Consider the 7 crystals of two elements in the table below, whose band gap and effective electron mass have been obtained from PBE+D3(BJ) calculations run in CP2K. The crystal structures used here had been relaxed beforehand with another method, PBEsol. The mean atomic mass is simply obtained from the formula of each crystal, not from the calculations.

| crystal | structure | band gap (eV) | electron mass (mₑ) | mean atomic mass (u) |
|---|---|---|---|---|
| SiO2 | P6_3/mmc | 5.40 | 0.590 | 20.03 |
| SiO2 | P6_222 | 5.64 | 0.527 | 20.03 |
| AlN | wurtzite | 4.19 | 0.302 | 20.49 |
| AlF3 | ReO3 type | 7.48 | 0.546 | 20.99 |
| GaF3 | ReO3 type | 3.92 | 0.418 | 31.68 |
| BaO2 | I4/mmm | 2.19 | 0.551 | 56.44 |
| KI | rock salt | 4.01 | 0.330 | 83.00 |

The band gap ranges from 2.19 eV for BaO2 up to 7.48 eV for AlF3. There is a general tendency for the mean atomic mass to be lower in crystals whose band gap is larger, even if not every pair follows it. One exception is AlF3 compared with SiO2 (P6_3/mmc). Its band gap of 7.48 eV exceeds the 5.40 eV of SiO2 (P6_3/mmc), while its mean atomic mass of 20.99 u is higher than the 20.03 u of SiO2 (P6_3/mmc).